# Computed band gap and formation energy for crystals that contain indium

We calculated the band gap and formation energy of 6 crystals that contain indium with PBE, running the calculations in Quantum ESPRESSO 7.5. The table gathers the results. The mean atomic mass was not calculated in the usual sense. You can get it from the formula alone.

| crystal | structure | band gap (eV) | formation energy (eV/atom) | mean atomic mass (u) |
|---|---|---|---|---|
| Mn2AlIn3Co2 | Fmmm | 0.0 | 0.17 | 74.90 |
| In2AgSn | P4/mmm | 0.0 | 0.02 | 114.05 |
| Ga3InSbP3 | Pmm2 | 0.0 | -0.26 | 67.33 |
| AlGa2In3P6 | Pm | 1.0 | -0.34 | 58.06 |
| Al2Ga2InAsP4 | Cm | 1.5 | -0.44 | 50.70 |
| YInN2 | P3m1 | 0.6 | -0.71 | 57.94 |

A crystal with a larger band gap will, more often than not, have a lower mean atomic mass. The trend breaks for AlGa2In3P6 and YInN2: AlGa2In3P6 has a larger band gap (1.0 eV, against 0.6 eV for YInN2), but the mean atomic mass of AlGa2In3P6 is higher, at 58.06 u against 57.94 u. Splitting the table helps here. Crystals that contain gallium, 3 in all, average 0.8 eV in band gap, and the rest average 0.2 eV.